Below are degree of spin polarisation near the Fermi level, maximum atomic spin moment and density of states near the Fermi level for 11 crystals that contain manganese. All numbers come from TPSS calculations run in VASP. All calculations start from structures relaxed with PBE.

| crystal | degree of spin polarisation (%) | max. spin moment of an atom (μB) | DOS within 0.2 eV of the Fermi level (states/eV per atom) |
|---|---|---|---|
| LaMn2Ge2C (P4/mmm) | 8 | 0.70 | 0.608 |
| MnFe6Co (P4/mmm) | 17 | 2.39 | 0.671 |
| Mg2Mn6CN (P4/mmm) | 39 | 2.26 | 0.871 |
| MnNi4PdPt2 (Pmm2) | 42 | 3.51 | 1.202 |
| Mn2CdFe4Sn (R-3m) | 43 | 2.65 | 1.189 |
| Mn6GaInC2 (P4/mmm) | 43 | 2.75 | 0.701 |
| Mn2CdFe4Pb (R-3m) | 45 | 2.75 | 1.138 |
| MnCoNi4Pt2 (Pmm2) | 59 | 3.59 | 0.984 |
| TiMnPb2O6 (P4/mmm) | 81 | 2.72 | 0.134 |
| LiMnO2 (R3m) | 98 | 3.71 | 0.613 |
| Mn3CrO6 (R3) | 100 | 4.01 | 0.461 |

- The degree of spin polarisation near the Fermi level ranges from 8 % for LaMn2Ge2C to 100 % for Mn3CrO6.
- In general, maximum atomic spin moment and degree of spin polarisation near the Fermi level go up together here, with a few departures.
- Not every pair fits. MnNi4PdPt2 has 3.51 μB for the maximum atomic spin moment and TiMnPb2O6 has 2.72 μB, but the degree of spin polarisation near the Fermi level of MnNi4PdPt2 (42 %) is lower than that of TiMnPb2O6 (81 %).
- Compare Mn6GaInC2 and TiMnPb2O6. Their maximum atomic spin moments almost match (2.75 μB, 2.72 μB), while their degrees of spin polarisation near the Fermi level differ clearly (43 %, 81 %).
- The 3 crystals that contain oxygen have a mean degree of spin polarisation near the Fermi level of 93 %. The others average 37 %.

Not all of these crystals are known to be makeable. The calculations do not tell, and some exist only on paper.